Crystals of space group Imm2 that contain arsenic: calculated minimum direct gaps

We calculated the minimum direct gaps of 13 crystals of space group Imm2 that contain arsenic with HSE06 in VASP 6.6.1. The results are collected in the table below. The structures used here are not relaxed with the same method. They were relaxed earlier with r2SCAN. The mean atomic mass in the table is not a result of the calculations. It follows directly from the chemical formula.

| crystal | mean atomic mass (u) | minimum direct gap (eV) |
|---|---|---|
| In5As4P | 90 | 0.549 |
| Ga5Sb3As2 | 86 | 0.668 |
| Ga3Sb2As | 88 | 0.757 |
| Ga2InAs3 | 80 | 0.942 |
| Al3AsPN | 33 | 1.213 |
| Al5Sb3As2 | 65 | 1.576 |
| Ga5As4P | 68 | 1.628 |
| Al2InAsP2 | 51 | 1.888 |
| Al3Ga2As4P | 55 | 2.076 |
| Al5As4P | 47 | 2.113 |
| Al5AsP4 | 33 | 2.145 |
| AlGa2As2P | 58 | 2.222 |
| Al2GaAs3 | 58 | 2.331 |

The minimum direct gap and the mean atomic mass tend to move in opposite directions: a larger minimum direct gap usually goes with a lower mean atomic mass. Compare AlGa2As2P and Al3AsPN. AlGa2As2P has the larger minimum direct gap, 2.222 eV against 1.213 eV. Its mean atomic mass, however, is higher: 58 u against 33 u. Split the table in two groups. The 8 crystals that contain aluminium have a mean minimum direct gap of 1.946 eV, and all others have a mean of 0.909 eV.